# Crystals that contain antimony: density and volume per atom

The table below lists the density and volume per atom of 18 crystals that contain antimony, calculated with PBEsol in GPAW. You can get the mean atomic mass from the formula alone, without any calculation of the crystal.

```
crystal        structure  density (g/cm³)  volume per atom (Å³)  mean atomic mass (u)
Ca6SbAsN2          Fm-3m             3.57                  21.6                 46.52
Al3SbPN             P3m1             3.62                  18.9                 41.28
CuSbS2O8              Pm             4.03                  12.9                 31.45
ZnSiSbP       I2_12_12_1             4.53                  22.6                 61.55
Al2GaBSb2As2          Cm             4.78                  22.9                 65.98
Sr4BiSb             Fmm2             5.09                  37.1                113.54
AlIn3SbAs3           R3m             5.30                  28.1                 89.75
Ga5SbAs4              Cm             5.31                  24.1                 77.01
AlIn3Sb2As2           C2             5.37                  29.6                 95.60
ZnGeSb2            I-42d             5.67                  27.9                 95.38
Sr2NbSbTe6         P-3m1             5.68                  33.8                115.55
InSbTe3               Cm             5.69                  36.2                123.88
SbAs                 R3m             6.57                  24.8                 98.34
NbSbO4             P-4m2             6.79                  11.4                 46.44
GaSb                Cmcm             6.98                  22.8                 95.74
InAgSb2            P-6m2             7.57                  25.6                116.55
BiSb                P2/m             8.49                  32.3                165.37
PdPtPbSb            P3m1            12.53                  20.9                157.62
```

In most cases a crystal with a higher mean atomic mass than another also has a higher density. NbSbO4 and Sr4BiSb break the rule: Sr4BiSb has a higher mean atomic mass (113.54 u against 46.44 u) and still a lower density (5.09 g/cm³ against 6.79 g/cm³). Sr4BiSb has heavier atoms, yet it is less dense than NbSbO4. The reason is that its atoms take up more room, 37.1 Å³ against 11.4 Å³ per atom, and density is mean atomic mass over volume per atom. Start with the extremes: the density is highest for PdPtPbSb, at 12.53 g/cm³, and lowest for Ca6SbAsN2, at 3.57 g/cm³.